## Single layers that contain bromine: mean nearest-neighbour distance and energy above the bulk

This table contains calculated values of mean nearest-neighbour distance and energy above the bulk for 9 single layers that contain bromine. All calculations were done in UPET 0.3.1 using PET-MAD-S 1.6+D3(BJ).

```
crystal    mean nearest-neighbour distance (Å)  energy above the bulk (J/m²)
BiSbBr6                                 2.8282                         0.199
SbBr3                                   2.8178                         0.201
InBr3                                   2.6915                         0.210
ZnGeBr6                                 2.5162                         0.217
CdBr2                                   2.7836                         0.235
Ti2BrN2Cl                               2.1720                         0.285
Sn2BrN                                  2.3826                         0.328
MoAsBr                                  2.5590                         0.553
MoPBr                                   2.4835                         0.563
```

The mean nearest-neighbour distance and the energy above the bulk tend to change in opposite directions: crystals with a larger mean nearest-neighbour distance mostly have a lower energy above the bulk. The trend is broken by MoAsBr and Ti2BrN2Cl. With 2.5590 Å, MoAsBr has a larger mean nearest-neighbour distance than Ti2BrN2Cl with 2.1720 Å, but the energy above the bulk of MoAsBr (0.553 J/m²) is higher than that of Ti2BrN2Cl (0.285 J/m²). The energy above the bulk ranges from 0.199 J/m² for BiSbBr6 to 0.563 J/m² for MoPBr.